### Results: density and maximum zone-centre phonon frequency without LO shift of crystals that contain lead

For 13 crystals that contain lead, the density and maximum zone-centre phonon frequency without LO shift were computed with SevenNet-0 using SevenNet, and the results are collected in the following table.

\begin{tabular}{lrr}
\hline
crystal & density (g/cm³) & max. phonon at Γ, no LO shift (cm⁻¹) \\
\hline
SmFe2Pb2 (I4/mmm) & 10.9 & 244 \\
NdAuPb (P-3m1) & 10.7 & 122 \\
LaTa3Pb3O12 (R3m) & 9.6 & 848 \\
CuPb2TeO6 (I4/m) & 8.7 & 599 \\
CdWPb2O6 (Imm2) & 8.6 & 790 \\
SrSn2PbO6 (P4mm) & 7.4 & 678 \\
BaSrSnPbO6 (Pmm2) & 7.0 & 677 \\
KPb2 (cubic Laves) & 6.8 & 78 \\
BaScNbPbO6 (R3) & 6.7 & 754 \\
TlPbBr3 (Pnma) & 6.0 & 110 \\
Cu2SnPbTe4 (I-4) & 6.0 & 171 \\
Sr4SnPbO8 (C2/m) & 5.9 & 650 \\
CaPbS2 (R-3m) & 5.1 & 255 \\
\hline
\end{tabular}

When the maximum zone-centre phonon frequency without LO shift is compared with the density across the table, no systematic trend emerges. A comparison of TlPbBr3 and Sr4SnPbO8 shows that a similar density (6.0 g/cm³, 5.9 g/cm³) does not imply a similar maximum zone-centre phonon frequency without LO shift (110 cm⁻¹, 650 cm⁻¹).